Calculations with r2SCAN+rVV10 in the unnamed code provided the change in volume per atom and distance to the site's neighbours for the 13 arsenic-doped crystals in the following table.

<table>
<tr><th>crystal</th><th>crystal structure</th><th>defect</th><th>change in volume (%)</th><th>mean distance to neighbours (Å)</th></tr>
<tr><td>Al5Mo</td><td>R-3c</td><td>As-doped, cell of 48 atoms</td><td>0.3</td><td>2.7927</td></tr>
<tr><td>GaSb</td><td>zinc blende</td><td>As-doped, cell of 32 atoms</td><td>1.3</td><td>2.7791</td></tr>
<tr><td>YSi3</td><td>I4/mmm</td><td>As-doped, cell of 32 atoms</td><td>0.8</td><td>2.6901</td></tr>
<tr><td>Al4CdP4Se</td><td>R3m</td><td>As-doped, cell of 40 atoms</td><td>-0.1</td><td>2.5400</td></tr>
<tr><td>WMoSe4</td><td>P-6m2</td><td>As-doped, cell of 24 atoms</td><td>-0.8</td><td>2.5359</td></tr>
<tr><td>MoSeS</td><td>P-6m2</td><td>As-doped, cell of 24 atoms</td><td>-0.4</td><td>2.5289</td></tr>
<tr><td>Ge</td><td>diamond</td><td>As-doped, cell of 54 atoms</td><td>0.8</td><td>2.5032</td></tr>
<tr><td>CuInS2</td><td>I-42d</td><td>As-doped, cell of 32 atoms</td><td>0.7</td><td>2.4478</td></tr>
<tr><td>TiFe4Si3</td><td>P4/mmm</td><td>As-doped, cell of 32 atoms</td><td>0.8</td><td>2.3825</td></tr>
<tr><td>Cu2SiS3</td><td>Cmc2_1</td><td>As-doped, cell of 36 atoms</td><td>1.0</td><td>2.3086</td></tr>
<tr><td>GaN</td><td>zinc blende</td><td>As-doped, cell of 32 atoms</td><td>2.2</td><td>2.1128</td></tr>
<tr><td>SrTiO3</td><td>I4/mcm</td><td>As-doped, cell of 40 atoms</td><td>-0.8</td><td>1.8440</td></tr>
<tr><td>WO3</td><td>P4/nmm</td><td>As-doped, cell of 32 atoms</td><td>-2.4</td><td>1.7782</td></tr>
</table>

At 2.2 %, the change in volume per atom of As-doped GaN is the largest in the table, while As-doped WO3 has the smallest, -2.4 %. No clear connection between change in volume per atom and distance to the site's neighbours appears in these data.